Crystals that contain zirconium and their electronic permittivity, volume per atom and static permittivity

We have now calculated the electronic permittivity, volume per atom and static permittivity for 6 crystals that contain zirconium, using PBEsol in VASP, and the results are collected in the table.

```
crystal    structure  electronic relative permittivity  volume per atom (Å³)  static relative permittivity
Zr3HfO8         C222                               4.4                  14.1                          14.8
Ca2ZrTiO6       P4mm                               4.6                  13.0                          25.9
ZrHf2GeO8       P2/m                               4.8                  11.7                          25.1
ZrGeO4       P-42_1m                               5.0                  11.1                          41.9
Zr3TiO8        I-42m                               5.8                  10.9                          42.9
ZrHf3O8        P-43m                               5.3                  10.7                          33.3
```

Where the volume per atom is larger, the electronic permittivity is usually lower. A case that breaks the pattern is Zr3TiO8 next to ZrHf3O8. Its volume per atom is larger, 10.9 Å³ compared with 10.7 Å³, and still its electronic permittivity is higher, 5.8 compared with 5.3. At the top end of the volume per atom column is Zr3HfO8 (14.1 Å³), and at the bottom end is ZrHf3O8 (10.7 Å³).